### Calculated densities of states near the Fermi level of crystals that contain copper

Listed here are the densities of states near the Fermi level of 13 crystals that contain copper, as obtained from revTPSS calculations run in VASP. We took the crystal structures from an earlier relaxation with PBEsol. The mean atomic mass in the table is not a result of the calculations. It follows directly from the formula.

| crystal | structure | mean atomic mass (u) | DOS within 0.2 eV of the Fermi level (states/eV per atom) |
|---|---|---|---|
| ZrCuPb2 | P4/nmm | 142.3 | 0.494 |
| InCuTe2 | R3m | 108.4 | 0.113 |
| Cu5AgPt2 | Cmmm | 102.0 | 0.371 |
| TlCu2Se2 | I4/mmm | 97.9 | 0.453 |
| Cu3BiP | P-6m2 | 86.1 | 0.498 |
| TaGaNi3Cu3 | Pmmm | 77.2 | 0.925 |
| CoCu | NiAs type | 61.2 | 0.723 |
| TlCuF4 | R-3m | 57.3 | 0.569 |
| Mg3Cu3As4 | P-43m | 56.3 | 0.486 |
| LiCu4As2P | P4/mmm | 55.2 | 0.511 |
| Ti2Al5CoCuIr | Pm | 54.5 | 0.500 |
| Al5Ni2CuRu2 | P2/m | 51.8 | 0.339 |
| CuGeP2 | I-42d | 49.5 | 0.482 |

Sorting the crystals by density of states near the Fermi level does not bring the mean atomic mass into any recognisable order. Of the crystals in the table, TaGaNi3Cu3 has the highest density of states near the Fermi level (0.925 states/eV per atom) and InCuTe2 the lowest (0.113 states/eV per atom). The density of states near the Fermi level hardly differs between ZrCuPb2 (0.494 states/eV per atom) and Mg3Cu3As4 (0.486 states/eV per atom), while the mean atomic mass does: 142.3 u for ZrCuPb2, 56.3 u for Mg3Cu3As4.